Values of formation energy, volume per atom and density across crystals that contain silicon

For 9 crystals that contain silicon, the formation energy, volume per atom and density were calculated with PBEsol using VASP and are given below. Unlike the other columns, the mean atomic mass comes directly from the formula, not from the calculations.

| crystal | structure | formation energy (eV/atom) | volume per atom (Å³) | density (g/cm³) | mean atomic mass (u) |
|---|---|---|---|---|---|
| Si3Ge4Pb | P3m1 | 0.16 | 23.398 | 5.16 | 72.7 |
| Hf3Ti5Si8 | Pmm2 | -0.58 | 15.479 | 6.70 | 62.5 |
| Pd3Pt5Si8 | Pm | -0.70 | 14.771 | 10.68 | 95.0 |
| TiNi2RuSi8 | Cmmm | -0.39 | 14.057 | 4.83 | 40.9 |
| NbW3Si6Ge2 | Cm | -0.38 | 13.997 | 9.47 | 79.8 |
| Si4GeSnO12 | C2 | -2.42 | 13.584 | 3.37 | 27.5 |
| ZrNbCo4Si4 | C2/m | -0.76 | 12.807 | 6.90 | 53.2 |
| Co4NiSi10 | Immm | -0.58 | 12.551 | 5.07 | 38.4 |
| SiGe3O8 | P2 | -2.00 | 8.841 | 5.85 | 31.2 |

The volume per atom spans from 8.841 Å³ for SiGe3O8 to 23.398 Å³ for Si3Ge4Pb. In most cases, the mean atomic mass is higher where the volume per atom is larger.

Si3Ge4Pb departs from this trend: its volume per atom of 23.398 Å³ exceeds the 14.771 Å³ of Pd3Pt5Si8, yet its mean atomic mass of 72.7 u is lower than the 95.0 u of Pd3Pt5Si8. The volume per atom of TiNi2RuSi8, 14.057 Å³, is close to that of NbW3Si6Ge2, 13.997 Å³. Their mean atomic masses, 40.9 u and 79.8 u, are not.

Calculations of this kind do not establish whether all of these crystals can be synthesised, and some exist only on paper.